Films with (001) faces: calculated density of states near the Fermi level and surface energy

We have now completed PBEsol calculations in GPAW for 12 films with (001) faces, and the table below gives the resulting density of states near the Fermi level and surface energy for each of them.

```
crystal        crystal structure    film  DOS within 0.2 eV of the Fermi level (states/eV per atom)  surface energy (J/m²)
TiNiSi2(001)                Pmmn   9.7 Å                                                        0.7                  1.368
In(001)                   I4/mmm  13.5 Å                                                        0.4                  0.497
TiSiGe(001)                 P2/c  12.0 Å                                                        0.6                  1.909
ReSi(001)                  P2_13   9.5 Å                                                        0.6                  2.702
AgAu4(001)                  C2/m  12.3 Å                                                        0.3                  1.158
Si(001)                 I4_1/amd  16.5 Å                                                        0.4                  1.177
VO2(001)                  rutile   5.6 Å                                                        0.5                  1.234
BaPb(001)                   Cmcm   9.6 Å                                                        0.9                  0.558
CoNiSiGe(001)             P2_1/m  17.5 Å                                                        0.5                  1.956
LuNi4As2(001)           P4_2/mnm   7.4 Å                                                        0.9                  1.822
NbS2(001)                 rutile   6.6 Å                                                        0.7                  0.958
Cu(001)                      fcc  14.3 Å                                                        0.3                  1.769
```

Within this set, the density of states near the Fermi level does not follow the surface energy in any recognisable way. Of all the entries, ReSi(001) shows the highest surface energy, namely 2.702 J/m², and In(001) the lowest, namely 0.497 J/m². The 5 crystals that contain silicon have a mean surface energy of 1.822 J/m², against 1.142 J/m² for the remaining ones.